## The minimum direct gap and electron affinity of films that contain nitrogen

What follows is a table of 9 films that contain nitrogen, each given with its minimum direct gap and electron affinity. None of these figures was measured: they come from calculations with PBE, carried out in PySCF. All structures entered the calculations already relaxed, the relaxation having been done with PBEsol.

| crystal | crystal structure | film | minimum direct gap (eV) | electron affinity (eV) |
|---|---|---|---|---|
| AlGaPN(11-20) | P3m1 | 3.5 Å | 2.5 | 3.1 |
| AlIn2N3(110) | – | 11 Å, Al at the surface | 0.5 | 4.8 |
| ScIn2N3(110) | – | 11 Å, Sc at the surface | 0.7 | 2.8 |
| Si3N4(0001) | P6_3/m | 7.3 Å | 2.1 | 4.0 |
| AlN(10-10) | wurtzite | 10.8 Å | 2.9 | 2.8 |
| InAlN2(010) | Pmc2_1 | 11.5 Å | 1.2 | 4.1 |
| GaIn2N3(110) | – | 11 Å, Ga at the surface | 0.4 | 5.1 |
| InN(110) | – | 11 Å, In at the surface | 0.5 | 4.8 |
| In2PN(100) | Pmn2_1 | 7.6 Å | 1.0 | 4.4 |

The minimum direct gap ranges from 0.4 eV for GaIn2N3(110) to 2.9 eV for AlN(10-10). Broadly speaking, electron affinity and minimum direct gap move in opposite directions in this table. The trend fails for Si3N4(0001) against ScIn2N3(110): Si3N4(0001) leads in electron affinity (4.0 eV against 2.8 eV), but its minimum direct gap is larger (2.1 eV against 0.7 eV). Separating out the 6 crystals that contain indium gives an average minimum direct gap of 0.7 eV for this group and 2.5 eV for all others.